This table covers 8 point defects in crystals that contain tantalum. Their change in volume per atom, distance to the site's neighbours, maximum atomic spin moment and gap between filled and empty levels were calculated in the unnamed plane-wave code at the PBEsol level.

```
crystal    crystal structure                      defect  change in volume (%)  mean distance to neighbours (Å)  max. spin moment of an atom (μB)  gap between filled and empty levels (eV)
TaGaCd2P4               Pmm2  Si-doped, cell of 32 atoms                 −1.01                           2.6145                             0.104                                      0.00
LiTaO3                   R3c  Ti-doped, cell of 40 atoms                 −0.45                           1.9688                             0.115                                      0.00
Y2TaNbO8                  P1   P-doped, cell of 24 atoms                  6.72                           2.4107                             0.212                                      0.31
LuYTa2O8                  C2                     12.5% N                  1.21                           1.9907                             0.499                                      0.19
YTaO4                   C2/c                      25% Mo                 −0.17                           1.8764                             0.507                                      0.20
Ta3VO10                   Pm                       10% N                  0.92                           1.9760                             0.660                                      0.00
ScTaO4                  P2/c   C-doped, cell of 24 atoms                  1.97                           2.1799                             0.999                                      0.67
Ta2NiO6             P4_2/mnm  Al-doped, cell of 36 atoms                 −0.86                           1.9575                             1.392                                      0.00
```

Crystals with a larger change in volume per atom tend to have a larger gap between filled and empty levels as well. Despite a change in volume per atom of 6.72 %, larger than the 1.97 % of C-doped ScTaO4, P-doped Y2TaNbO8 has a gap between filled and empty levels of 0.31 eV, which is smaller than the 0.67 eV of C-doped ScTaO4.